The table lists the change in volume per atom and maximum gap near the Fermi level of 12 phosphorus-doped crystals that contain sulfur, calculated with r2SCAN in VASP 6.6.1.

| crystal | crystal structure | defect | change in volume (%) | max. gap near the Fermi level (eV) |
|---|---|---|---|---|
| Cr2S3 | R-3 | P-doped, cell of 30 atoms | −0.442 | 0.3 |
| Mg3SeS2 | P3m1 | P-doped, cell of 24 atoms | 1.069 | 2.8 |
| Pb4TeSe2S | Pmmm | P-doped, cell of 32 atoms | −0.684 | 0.3 |
| ZnS | zinc blende | P-doped, cell of 32 atoms | 0.378 | 2.5 |
| K2SeS2 | Cmc2_1 | P-doped, cell of 30 atoms | 0.244 | 1.0 |
| CdHgS2 | R3m | P-doped, cell of 28 atoms | −0.168 | 0.5 |
| ScBiSO2 | P-6m2 | P-doped, cell of 30 atoms | 0.547 | 1.8 |
| Zn2Cd4Se3S3 | P3m1 | P-doped, cell of 36 atoms | −0.075 | 1.1 |
| Cd6Te2Se3S | P3m1 | P-doped, cell of 36 atoms | −2.114 | 0.4 |
| Cd4Hg2Se5S | P3m1 | P-doped, cell of 36 atoms | −0.759 | 0.3 |
| MgS | P6_3mc | P-doped, cell of 48 atoms | 0.527 | 2.9 |
| K2S | antifluorite | P-doped, cell of 24 atoms | 1.766 | 1.7 |

Ordered by change in volume per atom, the crystals fall roughly into the same order of maximum gap near the Fermi level. The trend does not hold for P-doped K2S relative to P-doped MgS. The change in volume per atom is larger for P-doped K2S (1.766 %) than for P-doped MgS (0.527 %), while the maximum gap near the Fermi level is smaller for P-doped K2S (1.7 eV) than for P-doped MgS (2.9 eV). The change in volume per atom ranges from −2.114 % for P-doped Cd6Te2Se3S to 1.766 % for P-doped K2S. Crystals that contain cadmium, 4 in number, average −0.779 % in change in volume per atom, while the remainder average 0.426 %.